# Table of formation energy, volume per atom and density for crystals of space group C2/m that contain carbon

I used the unnamed code with PBEsol to calculate the formation energy, volume per atom and density of 8 crystals of space group C2/m that contain carbon, and the table lists the results.

| crystal | formation energy (eV/atom) | volume per atom (Å³) | density (g/cm³) |
|---|---|---|---|
| SiGeC | 0.3610 | 14.22 | 4.389 |
| SnSe4C | 0.3242 | 23.87 | 5.179 |
| ZnCd2C3N6 | 0.0394 | 12.12 | 4.685 |
| EuZrC4 | -0.1025 | 12.77 | 6.310 |
| Zr2Ta5C7 | -0.7822 | 11.37 | 12.214 |
| HfTi2Nb3C6 | -0.8063 | 10.86 | 7.965 |
| ThCN | -0.9559 | 16.47 | 8.673 |
| Hf2V2CN3 | -1.2653 | 10.20 | 10.436 |

- At 0.3610 eV/atom, the formation energy of SiGeC is the highest in the set. The lowest formation energy belongs to Hf2V2CN3, with -1.2653 eV/atom.
- The table shows a general trend of lower densities in crystals with higher formation energies.
- The tendency does not hold for Zr2Ta5C7 and ThCN. The formation energy is -0.7822 eV/atom for Zr2Ta5C7 and -0.9559 eV/atom for ThCN, so it is higher for Zr2Ta5C7, whereas the density of Zr2Ta5C7 (12.214 g/cm³) is higher than that of ThCN (8.673 g/cm³).